This table summarises the maximum shift of a host atom and maximum gap near the Fermi level of 17 gallium interstitials. The values are not measured but were calculated with PBEsol in the unnamed plane-wave code.

```
crystal       crystal structure                                                                      defect  max. shift of a host atom (Å)  max. gap near the Fermi level (eV)
Sc2GaInO6                    R3                                           Ga interstitial, cell of 41 atoms                          1.589                                 2.1
Y3Al2GaIn2N8                 Cm                                           Ga interstitial, cell of 33 atoms                          1.395                                 0.5
Al4GaSb5                    R3m                                           Ga interstitial, cell of 41 atoms                          0.113                                 0.7
Al4GaInAs2P4                 C2                                           Ga interstitial, cell of 49 atoms                          0.152                                 0.6
GaAl3As4                   Amm2                                           Ga interstitial, cell of 65 atoms                          0.170                                 1.0
Ga3AsN2                  Cmc2_1                                           Ga interstitial, cell of 37 atoms                          0.625                                 0.7
Al5Ga3AsP7                  R3m                                           Ga interstitial, cell of 49 atoms                          0.235                                 1.2
Al4GaInN6                    Cm                                           Ga interstitial, cell of 25 atoms                          1.176                                 1.0
ScGaIn2O6                    R3                                           Ga interstitial, cell of 41 atoms                          0.472                                 1.5
Ga3InN4                  P6_3mc                                           Ga interstitial, cell of 49 atoms                          1.190                                 1.1
GaP                        C2/m  Ga interstitial, −1% biaxial strain in the (11-20) plane, cell of 37 atoms                          0.199                                 0.8
Al4GaSbAs4                  R3m                                           Ga interstitial, cell of 41 atoms                          0.143                                 0.7
Al2GaInN4                    Cm                                           Ga interstitial, cell of 33 atoms                          0.686                                 1.1
LuGaO3                     C2/m                                           Ga interstitial, cell of 31 atoms                          1.306                                 1.5
ScGa2InO6                    R3                                           Ga interstitial, cell of 41 atoms                          0.424                                 1.9
AlGaO3                       Cc                                           Ga interstitial, cell of 31 atoms                          0.138                                 2.2
Al3Ga2InN6                   Pm                                           Ga interstitial, cell of 25 atoms                          1.373                                 0.7
```

In these data, knowledge of the maximum gap near the Fermi level gives little indication of the maximum shift of a host atom. The maximum shift of a host atom is largest for the Ga interstitial in Sc2GaInO6, at 1.589 Å, and smallest for the Ga interstitial in Al4GaSb5, at 0.113 Å. Of the crystals in the table, 6 contain nitrogen. Their mean maximum shift of a host atom is 1.074 Å, while that of the remaining crystals is 0.449 Å.